This table covers 7 point defects in crystals that contain germanium. It shows maximum atomic spin moment and gap between filled and empty levels. Each value is an HSE06 result from the unnamed code. The geometry was not relaxed here. That step used PBEsol beforehand.

| crystal | crystal structure | defect | max. spin moment of an atom (μB) | gap between filled and empty levels (eV) |
|---|---|---|---|---|
| Si3GeO8 | Cmmm | N-doped, cell of 48 atoms | 0.613 | 2.8 |
| MgGeN2 | R-3m | far pair of C dopants, cell of 28 atoms | 0.305 | 0.0 |
| Si2GeN4 | Pm | Ge vacancy (site 2 of 2), cell of 41 atoms | 0.627 | 1.1 |
| GeTe2O6 | P2_1/c | P-doped, cell of 36 atoms | 0.409 | 2.1 |
| ZrHfTiGeO8 | I-4 | Ge vacancy, cell of 59 atoms | 0.730 | 2.2 |
| SiGeSn2O8 | P2 | In-doped, cell of 48 atoms | 0.157 | 0.1 |
| TiSi2Ge3N8 | Pm | C-doped, cell of 42 atoms | 0.376 | 2.0 |

Look at maximum atomic spin moment and gap between filled and empty levels side by side. A larger maximum atomic spin moment usually comes with a larger gap between filled and empty levels. One exception is the Ge vacancy in Si2GeN4 compared with P-doped GeTe2O6. The maximum atomic spin moment of the Ge vacancy in Si2GeN4 is larger (0.627 μB against 0.409 μB). Its gap between filled and empty levels, 1.1 eV, is still smaller than the 2.1 eV of P-doped GeTe2O6.